The formation energy, elastic constant C12 and mean nearest-neighbour distance of crystals that contain palladium from calculation

Using MACE 0.3.16, I obtained the formation energy, elastic constant C12 and mean nearest-neighbour distance of 13 crystals that contain palladium at the MACE-MPA-0 level. These calculated values are listed in the table.

```
crystal     structure  formation energy (eV/atom)  C12 (GPa)  mean nearest-neighbour distance (Å)
V3Zn8Pd        P4/mmm                     -0.0562     104.54                                 2.71
InCd2Pd         F-43m                     -0.1478      75.18                                 2.96
NiPdRu2Si2      P-6m2                     -0.3134     295.73                                 2.42
NiPd        NiAs type                      0.0834     135.77                                 2.63
Hg4Pd5         I4/mmm                     -0.1219      71.16                                 2.81
Au3PdSn4        P-3m1                     -0.2685      75.00                                 2.81
Cr2PdRuP4       P-3m1                     -0.4120     151.10                                 2.33
PdSe2            Pa-3                     -0.2812      52.70                                 2.50
Th2Au3Pd        P-6m2                     -0.7309     141.78                                 2.92
Pd3PtSi4           R3                     -0.4203     109.01                                 2.49
Fe2Pd3Pt3        P4mm                     -0.1595     166.07                                 2.75
AuPdPtSn        F-43m                     -0.2249     157.17                                 2.84
TiPdRuSi6        P3m1                     -0.2584      81.06                                 2.47
```

I see no systematic connection between the elastic constant C12 and the formation energy in these data.

The present results do not establish that every crystal considered here can be synthesized. Some of them are known only from calculations.